For 8 crystals of space group Pm that contain nitrogen, the band gaps were calculated with WC using Quantum ESPRESSO. The results are tabulated below. Geometry: relaxed with r2SCAN prior to the calculations recorded here. Unlike the other columns, the mean atomic mass followed directly from the formula.

```
crystal	band gap (eV)	mean atomic mass (u)
Si3Ge3N8	3.3	29.6
Zr5Hf3C2N6	0.0	68.7
Si3Ge2SnN8	2.5	32.9
AlGaB4N6	2.8	18.7
Si3Sn3N8	1.5	39.5
Si3GeSn2N8	1.9	36.2
Al3Ga3In2N8	1.0	39.5
Ga3In2Sb3N8	0.0	57.3
```

Crystals with a higher mean atomic mass mostly had a smaller band gap. One case ran the other way: Si3Ge3N8, with the higher mean atomic mass (29.6 u against 18.7 u for AlGaB4N6), had a band gap of 3.3 eV, larger than the 2.8 eV of AlGaB4N6. Averaged over the 3 crystals that contain germanium, the band gap was 2.6 eV, against 1.1 eV for the rest.